The maximum gap near the Fermi level and maximum atomic spin moment of 11 point defects in crystals that contain gallium were calculated with PBEsol, using Quantum ESPRESSO 7.5, and are given in the table.

| crystal | crystal structure | defect | max. gap near the Fermi level (eV) | max. spin moment of an atom (μB) |
|---|---|---|---|---|
| Ga2B3N5 | Cm | N vacancy (site 2 of 5), cell of 29 atoms | 1.47 | 0.08 |
| AlGa2AsP2 | Imm2 | Ga vacancy (next to 4 P), cell of 29 atoms | 1.23 | 0.08 |
| Ga2O3 | C2/m | 8.33% Hg | 1.49 | 0.16 |
| GaInO3 | Cm | Hg-doped, cell of 30 atoms | 0.50 | 0.21 |
| AlGaIn2O6 | P-6m2 | 25% Mg | 1.59 | 0.29 |
| MgGa2O4 | Imma | Mg vacancy, cell of 27 atoms | 2.12 | 0.31 |
| AlGaO3 | R3c | Al vacancy, cell of 39 atoms | 3.62 | 0.34 |
| ZnGa2O4 | spinel | Zn vacancy, cell of 27 atoms | 2.40 | 0.39 |
| ScGaIn2N4 | P3m1 | In vacancy (site 1 of 2), cell of 31 atoms | 0.31 | 0.54 |
| Sc2AlGaO6 | R3 | Ti-doped, cell of 40 atoms | 3.98 | 0.65 |
| CrGaO3 | R3c | O vacancy, cell of 39 atoms | 0.53 | 2.41 |

Of all entries, Ti-doped Sc2AlGaO6 has the largest maximum gap near the Fermi level, 3.98 eV, and the In vacancy in ScGaIn2N4 the smallest maximum gap near the Fermi level, 0.31 eV. Here maximum atomic spin moment says little about maximum gap near the Fermi level.